For 17 crystals that contain arsenic, the transverse speed of sound, Poisson's ratio, formation energy and estimated Vickers hardness were calculated with PET-OMAD-S in UPET and are given in the table.

```
crystal,structure,transverse speed of sound (km/s),Poisson's ratio,formation energy (eV/atom),estimated Vickers hardness (GPa)
AlGaAsP,I2_12_12_1,3.19,0.271,-0.4230,6.0
AlGa3As2P2,Pm,3.06,0.262,-0.3906,6.1
Al2InAsP2,P3m1,3.02,0.296,-0.3854,5.1
Al2Ga2SbAs3,Pm,2.73,0.263,-0.2988,5.2
AlGa4In3As8,Pm,2.42,0.280,-0.2683,4.6
Al3GaSb2AsP,Pm,2.77,0.277,-0.2599,4.8
AlGaIn2As4,Cm,2.38,0.288,-0.2589,4.4
AlIn4AsP4,R3m,2.58,0.296,-0.2514,4.6
Al2In3AsP2N2,Pm,2.75,0.318,-0.2162,5.5
In2AsP,Pm,2.32,0.295,-0.1956,4.2
In5As3P2,R3m,2.26,0.295,-0.1945,4.1
Al2Ga3Sb4As,Imm2,2.38,0.270,-0.1544,4.3
Al2In2Sb3As,R3m,2.12,0.296,-0.1265,3.4
In4Sb2AsP,P-42m,1.99,0.304,-0.1074,3.3
InB7As3P5,Cm,4.62,0.212,-0.1047,13.9
In5AsP2N2,Cm,2.45,0.311,-0.0237,5.2
In3BSb2As2,Amm2,1.95,0.319,0.1441,3.3
```

As a tendency, the transverse speed of sound increases with the estimated Vickers hardness. Compared with Al3GaSb2AsP, In5AsP2N2 goes against the tendency. Its estimated Vickers hardness is higher (5.2 GPa against 4.8 GPa), but its transverse speed of sound is lower (2.45 km/s against 2.77 km/s). The transverse speed of sound ranges from 1.95 km/s for In3BSb2As2 to 4.62 km/s for InB7As3P5.

Calculations of this kind do not show whether all of these crystals can be made. Some of them exist only on paper.